For this exercise I calculated the densities of states near the Fermi level of 15 crystals of space group Pmm2 with PW91, running VASP 6.6.1, and collected the results in the table below. For the structures themselves I relied on a prior relaxation with PBE. Only the mean atomic mass is not a calculated result here. The formula determines it.

| crystal | mean atomic mass (u) | DOS within 0.2 eV of the Fermi level (states/eV per atom) |
|---|---|---|
| MnCuAuPt | 128 | 0.29 |
| In3Cu2Au2Sn | 123 | 0.33 |
| TaSnPbC | 130 | 0.34 |
| NiCuAg4Sn2 | 99 | 0.35 |
| NiCuAg4Sb2 | 100 | 0.36 |
| Zr2HfTiN4 | 58 | 0.38 |
| In2NiCuAg4 | 98 | 0.40 |
| ZrTa3Si4 | 93 | 0.47 |
| ZrTi3Si4 | 43 | 0.48 |
| MgZnFeNi | 51 | 0.64 |
| FeCuAuPt | 128 | 0.75 |
| MnNi2Pt | 92 | 0.99 |
| NiCuAuPt | 129 | 1.05 |
| CuAuPtRu | 139 | 1.14 |
| Nb3V3GeSn | 78 | 1.36 |

In this table, density of states near the Fermi level and mean atomic mass are not related in any clear way. No crystal in the table has a density of states near the Fermi level above that of Nb3V3GeSn (1.36 states/eV per atom) or below that of MnCuAuPt (0.29 states/eV per atom).